Crystals that contain oxygen: density, band gap and mean nearest-neighbour distance

Calculations with PBEsol in VASP gave the density, band gap and mean nearest-neighbour distance listed here. The table holds 10 crystals that contain oxygen.

```
crystal     structure  density (g/cm³)  band gap (eV)  mean nearest-neighbour distance (Å)
NbAlO4         Pmn2_1              3.9            2.5                                 1.86
LiTaO3           P4mm              6.4            2.1                                 1.95
HfSiSn2O8          Pm              7.1            1.9                                 1.94
Ba2Ti3PbO9     P4/mmm              6.8            1.8                                 2.14
MgSnO2           Pmmn              5.2            1.6                                 2.15
AlGaRu4O8       F-43m              7.1            0.0                                 1.90
Mn3NiO         P4/mmm              7.4            0.0                                 2.03
WGe2PbO8         Cmm2              8.0            0.0                                 1.94
In2CdGeO6       P-6m2              6.5            0.0                                 1.99
ZnCu5O6         P-3m1              7.2            0.0                                 2.09
```

Sort the crystals by band gap. The density then mostly falls along the list. So a larger band gap tends to go with a lower density. Compare HfSiSn2O8 with In2CdGeO6. HfSiSn2O8 has the larger band gap: 1.9 eV against 0.0 eV. Its density is higher, though: 7.1 g/cm³ against 6.5 g/cm³.